## Calculated band gap and ionisation energy for films that contain phosphorus

This table reports calculated band gap and ionisation energy for 14 films that contain phosphorus. The calculations used r2SCAN in GPAW 26.7.0.

```
crystal	crystal structure	film	band gap (eV)	ionisation energy (eV)
Li4PH(001)	I4_1/a	15.1 Å	1.7	3.48
BaCd2P2(10-11)	P-3m1	6.9 Å	1.4	3.65
Ca2PI(11-20)	R-3m	4.3 Å	2.0	4.05
Mg3P2(111)	Pn-3m	3.5 Å	1.7	4.34
InBP2(11-20)	P3m1	7.2 Å	0.9	5.02
RhPSe(001)	P2_13	11.6 Å	0.3	5.17
AlInSbP(11-20)	R3m	8.6 Å	1.4	5.32
Al6SbAs3P2(010)	Cm	18.2 Å	1.7	5.35
CdSnP2(110)	I-42d	6.3 Å	0.8	5.49
AlIn2P3(010)	Cc	10.5 Å	1.9	5.54
In2AsP(11-20)	P3m1	6.3 Å	1.4	5.57
InP(11-20)	wurtzite	8.4 Å	1.8	5.61
ZnSiP2(110)	I-42d	5.7 Å	0.5	5.69
BPS4(100)	I-4	13.2 Å	2.4	5.80
```

Sorting the crystals by band gap does not produce any clear ordering in ionisation energy. The ionisation energy of BPS4(100), 5.80 eV, is the highest ionisation energy in the set. At the other end lies Li4PH(001), with 3.48 eV.